This data set lists the maximum shift of a host atom and density of states near the Fermi level of 10 selenium interstitials, all calculated with PBE+D3(BJ) in VASP.

```
crystal     crystal structure                                                                       defect  max. shift of a host atom (Å)  DOS within 0.4 eV of the Fermi level (states/eV per atom)
PtSe2               CdI2 type  Se interstitial, +1.6% biaxial strain in the (0001) plane, cell of 28 atoms                            1.9                                                       0.39
TaWSe3S                  P3m1                                            Se interstitial, cell of 25 atoms                            1.2                                                       0.16
ZrSe3                  P2_1/m                                            Se interstitial, cell of 33 atoms                            0.9                                                       0.17
Pt2TeSe3                P-3m1                                            Se interstitial, cell of 37 atoms                            0.7                                                       0.32
ZrHfTe2Se2                 Pm                                            Se interstitial, cell of 25 atoms                            0.5                                                       0.36
TiSeS                    P3m1                                            Se interstitial, cell of 28 atoms                            0.4                                                       0.41
TiSe2               CdI2 type                                            Se interstitial, cell of 28 atoms                            0.4                                                       0.42
TaNb3Se8                 P3m1                                            Se interstitial, cell of 37 atoms                            0.3                                                       0.57
ZrTiSe4                  P2/m                                            Se interstitial, cell of 25 atoms                            0.3                                                       0.38
NbSe2                P6_3/mmc                                            Se interstitial, cell of 25 atoms                            0.2                                                       0.47
```

The highest density of states near the Fermi level in the table belongs to the Se interstitial in TaNb3Se8, at 0.57 states/eV per atom. The lowest belongs to the Se interstitial in TaWSe3S, at 0.16 states/eV per atom. Looking at the density of states near the Fermi level and the maximum shift of a host atom side by side, one tends to fall as the other rises. Compare the Se interstitial in PtSe2 with the Se interstitial in Pt2TeSe3. Although the Se interstitial in PtSe2 has the higher density of states near the Fermi level (0.39 states/eV per atom, against 0.32 states/eV per atom for the Se interstitial in Pt2TeSe3), its maximum shift of a host atom of 1.9 Å is larger than the 0.7 Å of the Se interstitial in Pt2TeSe3.